### Calculated volume per atom, Fermi velocity and formation energy for crystals that contain hafnium

The volume per atom, Fermi velocity and formation energy shown here for 13 crystals that contain hafnium come from LDA calculations run in Quantum ESPRESSO.

| crystal | volume per atom (Å³) | mean Fermi velocity (×10⁵ m/s) | formation energy (eV/atom) |
|---|---|---|---|
| La2ScHf (Pmm2) | 26.32 | 2.04 | 0.2180 |
| ZrHfSi2 (Pmmm) | 16.80 | 4.42 | −0.5871 |
| LiHfPd2 (Heusler) | 15.16 | 6.00 | −0.6417 |
| HfCoSi (half-Heusler) | 15.21 | 1.65 | −0.6492 |
| HfAu2 (I4/mmm) | 17.45 | 3.01 | −0.6502 |
| HfInPd2 (Heusler) | 16.70 | 4.63 | −0.7493 |
| HfTe2 (CdI2 type) | 27.62 | 5.54 | −0.8277 |
| HfSi (Cmcm) | 16.29 | 5.51 | −0.9009 |
| HfNbCN (R3m) | 11.07 | 6.97 | −1.3668 |
| HfTaCN (R3m) | 11.01 | 7.98 | −1.3710 |
| HfNbCN (P4/mmm) | 11.02 | 8.13 | −1.3812 |
| HfTiCN (P4/mmm) | 10.54 | 6.96 | −1.6041 |
| HfN (zinc blende) | 13.93 | 7.51 | −1.7923 |

In most cases, the crystals whose Fermi velocity is higher have a smaller volume per atom. One exception is HfTe2: its Fermi velocity is higher than that of HfCoSi (5.54 ×10⁵ m/s against 1.65 ×10⁵ m/s), yet its volume per atom is larger (27.62 Å³ against 15.21 Å³). Volumes from LDA are usually slightly smaller than measured ones, which makes the densities slightly too high.